## Mean nearest-neighbour distance, density and density of states near the Fermi level of crystals that contain nitrogen

The table lists the mean nearest-neighbour distance, density and density of states near the Fermi level of 11 crystals that contain nitrogen. All values were calculated with RPBE in SIESTA.

```
crystal      structure  mean nearest-neighbour distance (Å)  density (g/cm³)  DOS within 0.2 eV of the Fermi level (states/eV per atom)
ZrMoN2           P-3m1                               2.2397            7.880                                                       0.33
ZrTiNbN3          Imm2                               2.1962            6.815                                                       0.41
HfTiVN3           P3m1                               2.1558            8.600                                                       0.53
VMoN2             Imm2                               2.1357            7.558                                                       0.51
Ti2Nb2VN5         I4mm                               2.1223            6.557                                                       0.55
Ti2VMo2N5         I4mm                               2.1112            6.859                                                       0.53
Ti2VW2N5          I4mm                               2.1079            9.762                                                       0.52
Ti2N            rutile                               2.0948            4.776                                                       0.51
VN           NiAs type                               2.0861            6.047                                                       0.53
NbN        zinc blende                               2.0746            6.457                                                       0.71
SrN2            I4/mmm                               1.7072            3.929                                                       0.57
```

Of all entries, NbN has the highest density of states near the Fermi level: 0.71 states/eV per atom. At the other end is ZrMoN2, with 0.33 states/eV per atom. As a rule, the density of states near the Fermi level is lower where the mean nearest-neighbour distance is larger. The rule is not strict. Not every pair fits. For HfTiVN3 the mean nearest-neighbour distance is 2.1558 Å and the density of states near the Fermi level is 0.53 states/eV per atom. For Ti2N they are 2.0948 Å and 0.51 states/eV per atom. The density of states near the Fermi level of HfTiVN3 is higher, although its mean nearest-neighbour distance is larger. Compare VN and NbN. Mean nearest-neighbour distance: 2.0861 Å and 2.0746 Å. Density of states near the Fermi level: 0.53 states/eV per atom and 0.71 states/eV per atom. Similar mean nearest-neighbour distance, different density of states near the Fermi level.